Here are 9 sheets that contain copper, each with its energy above the bulk and density of states near the Fermi level as calculated using PBE+D3(BJ) in GPAW 26.7.0.

| crystal | form | energy above the bulk (J/m²) | DOS within 0.2 eV of the Fermi level (states/eV per atom) |
|---|---|---|---|
| AlCuAsI | single layer | 0.60 | 0.6 |
| Cu2TeS | 4 layers | 0.88 | 0.6 |
| Ni3CuI8 | single layer | 0.31 | 0.5 |
| ScCuAsCl | 3 layers | 0.43 | 0.9 |
| CuBrCl | 5 layers | 0.27 | 0.8 |
| CuTe | 4 layers | 0.76 | 0.4 |
| GaCuSb2Se5 | single layer | 0.43 | 0.2 |
| GaCuTeS | 2 layers | 0.20 | 0.5 |
| Cu2Sb2Se5 | single layer | 0.47 | 0.6 |

Cu2TeS has the highest energy above the bulk in the table, 0.88 J/m², and GaCuTeS the lowest energy above the bulk, 0.20 J/m². As far as this table goes, the energy above the bulk and the density of states near the Fermi level seem to be unrelated. If the table is split in two, the 3 crystals that contain tellurium average 0.61 J/m² in energy above the bulk, while the remaining ones average 0.42 J/m².